## Table of density and volume per atom: crystals that contain scandium

Listed here are the density and volume per atom of 8 crystals that contain scandium, as obtained from r2SCAN+rVV10 calculations run in the unnamed code. The mean atomic mass is given by the formula of each crystal and was not computed.

\begin{tabular}{lrrr}
\hline
crystal & density (g/cm³) & mean atomic mass (u) & volume per atom (Å³) \\
\hline
ScCl3 (R-3) & 2.46 & 37.83 & 25.56 \\
ScAlH6 (Fm-3m) & 1.36 & 9.75 & 11.90 \\
NaScSe2 (P4/mmm) & 4.37 & 56.47 & 21.48 \\
ScAlH6 (R-3) & 2.24 & 9.75 & 7.22 \\
ScTlH6 (Pm-3) & 6.52 & 31.92 & 8.13 \\
KScS2 (P4/nmm) & 2.67 & 37.04 & 23.03 \\
KScS2 (P4/mmm) & 2.80 & 37.04 & 21.98 \\
ScAlH6 (P4/mmm) & 2.54 & 9.75 & 6.38 \\
\hline
\end{tabular}

Of the crystals in the table, ScCl3 has the largest volume per atom (25.56 Å³) and ScAlH6 (P4/mmm) the smallest (6.38 Å³). In most cases, the crystals with a larger volume per atom are also those with a higher mean atomic mass.

One exception is KScS2 (P4/nmm). Its volume per atom is larger than that of NaScSe2 (23.03 Å³ against 21.48 Å³), and still its mean atomic mass, at 37.04 u, is lower than that of NaScSe2, at 56.47 u. If we separate the 4 crystals that contain hydrogen from the rest, their mean volume per atom is 8.41 Å³, against 23.01 Å³ for the rest.